Films that contain cobalt compared by net spin moment per atom and density of states near the Fermi level

The table below lists the net spin moment per atom and density of states near the Fermi level of 16 films that contain cobalt. All values were calculated with BLYP in SIESTA 5.4.2. Keep in mind that the structures were first relaxed with PBEsol, and only then were the values calculated with another method.

| crystal | crystal structure | film | net moment per atom (μB) | DOS within 0.2 eV of the Fermi level (states/eV per atom) |
|---|---|---|---|---|
| Ti2Co(101) | I4/mmm | 11.3 Å | 0.0 | 1.05 |
| CoCuSi(110) | – | 8 Å, Cu at the surface | 0.0 | 0.76 |
| CoCu3(110) | Pmmm | 6.1 Å | 0.4 | 0.82 |
| FeCo2NiB2(110) | Fmm2 | 5.4 Å | 0.8 | 0.79 |
| CoNiPt2(110) | Pmmm | 4.3 Å | 0.9 | 1.52 |
| CoAg(10-10) | R-3m | 3.9 Å | 0.9 | 1.65 |
| FeCoSi(110) | – | 8 Å, Fe at the surface | 1.0 | 0.88 |
| CoPd(001) | C2/m | 13.1 Å | 1.1 | 1.23 |
| MnCoSi(100) | Pnma | 8.4 Å | 1.3 | 0.78 |
| FeCoPt2(110) | Pmmm | 4.3 Å | 1.5 | 1.06 |
| Co3Rh(311) | Cu3Au type | 6.5 Å | 1.6 | 1.29 |
| AlFe2Co(110) | P4/mmm | 3.9 Å | 1.6 | 0.92 |
| MnCoNiPd(110) | Pmm2 | 6.3 Å | 1.6 | 0.89 |
| FeCoNi(100) | I4mm | 3.7 Å | 1.7 | 1.19 |
| Mn2CoNi(110) | P4/mmm | 6.1 Å | 2.0 | 1.12 |
| Fe5Co(010) | Cmmm | 17.9 Å | 2.3 | 0.73 |

A similar density of states near the Fermi level does not mean a similar net spin moment per atom: Ti2Co(101) and FeCoPt2(110) have 1.05 states/eV per atom and 1.06 states/eV per atom, but 0.0 μB and 1.5 μB. In this table, the density of states near the Fermi level and the net spin moment per atom are not related in any clear way.